**Values of electron affinity and band gap calculated for films with (010) faces that contain selenium**

The 6 films with (010) faces that contain selenium in the table were treated with HSEsol in VASP, and their electron affinity and band gap are given as calculated. The calculations rest on structures relaxed earlier with PBE.

| crystal | crystal structure | film | electron affinity (eV) | band gap (eV) |
|---|---|---|---|---|
| Ge3TeSeS(010) | Cm | 10.0 Å | 4.26 | 1.10 |
| Sb2Te2Se(010) | Cm | 8.4 Å | 3.99 | 1.39 |
| BiSb3Te3Se3(010) | Cm | 8.3 Å | 3.98 | 1.42 |
| Sn2Sb2Se5(010) | Cm | 5.9 Å | 3.58 | 1.79 |
| BiSeI(010) | Pnma | 6.3 Å | 4.03 | 2.10 |
| Mg4Te3Se(010) | Cm | 11.3 Å | 3.27 | 3.19 |

The electron affinity ranges from 3.27 eV for Mg4Te3Se(010) to 4.26 eV for Ge3TeSeS(010). The band gap broadly decreases as the electron affinity increases across the table. One departure from this trend concerns BiSeI(010) and BiSb3Te3Se3(010). Although the electron affinity of BiSeI(010) is larger (4.03 eV versus 3.98 eV), its band gap is larger (2.10 eV versus 1.42 eV).